The table below holds the formation energy and effective electron mass of 13 crystals that contain oxygen, obtained from PBEsol calculations performed in SIESTA 5.4.2. The column of mean atomic mass is derived from the formula alone.

```
crystal     structure  formation energy (eV/atom)  electron mass (mₑ)  mean atomic mass (u)
HfO2           Pca2_1                     -3.7082                1.92                  70.2
Ba3Hf2SnO9      P-3m1                     -3.1802                0.67                  68.8
NaTa3O8          Pmmn                     -2.8730                1.02                  57.8
Sr2ZrHfO6        Pmma                     -3.5647                0.59                  54.1
Zr2HfSnO8        Amm2                     -3.1121                0.52                  50.6
MgHfO3           Pnma                     -3.2790                0.41                  50.2
ScIn3O6           R32                     -2.1565                0.26                  48.5
AlGa3O6            Cm                     -2.1834                0.26                  33.2
YAlO3             R32                     -3.2355                0.48                  32.8
ScAl2InO6          R3                     -2.9198                0.41                  31.0
ZnSiO3            R-3                     -2.2724                0.32                  28.3
LiGaO2           R-3m                     -2.1145                0.39                  27.2
ZnSi2O5          Cmcm                     -2.3235                0.38                  25.2
```

In most cases, the mean atomic mass is higher where the effective electron mass is larger. The trend does not hold for LiGaO2 and ScIn3O6. Although the effective electron mass of LiGaO2 is larger (0.39 mₑ versus 0.26 mₑ), its mean atomic mass, 27.2 u, is lower than that of ScIn3O6, 48.5 u.